The table below gives the density of states at the Fermi level, density, Fermi velocity and lattice parameter a for 8 crystals with the rock-salt structure. All values were obtained from LDA calculations carried out in VASP 6.6.1.

```
crystal  DOS at the Fermi level (states/eV per atom)  density (g/cm³)  mean Fermi velocity (×10⁵ m/s)   a (Å)
VSi                                              1.0            4.748                            3.64  4.7994
TiC                                              0.2            5.125                            5.47  4.2654
TiN                                              0.4            5.641                            7.37  4.1765
VH                                               0.8            5.945                            3.12  3.8717
VO                                               1.1            6.493                            4.71  4.0913
GeSb                                             0.5            6.944                           14.45  5.7077
LuSe                                             0.5           10.135                            8.98  5.5004
HfC                                              0.1           13.183                            5.87  4.5785
```

The lattice parameter a and the Fermi velocity are positively correlated: where the lattice parameter a is larger, the Fermi velocity is usually higher too. For VSi and TiN the trend is reversed: VSi has the larger lattice parameter a of the two (4.7994 Å against 4.1765 Å), while its Fermi velocity is lower (3.64 ×10⁵ m/s against 7.37 ×10⁵ m/s). Values of the lattice parameter a span the interval between 3.8717 Å, found for VH, and 5.7077 Å, found for GeSb.